Calculated surface energy and mean nearest-neighbour distance of films with (100) faces that contain sulfur

Each of the 10 films with (100) faces that contain sulfur in this table comes with its surface energy and mean nearest-neighbour distance, as calculated with PBEsol in Quantum ESPRESSO.

| crystal | crystal structure | film | surface energy (J/m²) | mean nearest-neighbour distance (Å) |
|---|---|---|---|---|
| PbS2(100) | I4/mcm | 6.1 Å | 0.41 | 2.3518 |
| Be2Cd3TeS4(100) | I-4m2 | 5.8 Å | 0.41 | 2.2832 |
| Pb5TeSe2S2(100) | I4mm | 4.3 Å | 0.24 | 2.8010 |
| AlPS4(100) | I-4 | 11.1 Å | 0.37 | 2.0819 |
| LiZnPS4(100) | I-4 | 11.4 Å | 0.31 | 2.1238 |
| HfSiS(100) | P4/nmm | 7.0 Å | 1.69 | 2.5016 |
| Rb2S3(100) | Cmc2_1 | 11.0 Å | 0.24 | 2.5452 |
| InCd2CuS4(100) | I-42m | 8.5 Å | 0.94 | 2.3693 |
| Cd2HgSe2S(100) | Imm2 | 4.3 Å | 0.26 | 2.5167 |
| Pb6SeS5(100) | C2/m | 6.3 Å | 0.67 | 2.8575 |

No crystal in the table exceeds the mean nearest-neighbour distance of Pb6SeS5(100), at 2.8575 Å, and none falls below that of AlPS4(100), at 2.0819 Å. In this table, surface energy and mean nearest-neighbour distance show no clear connection.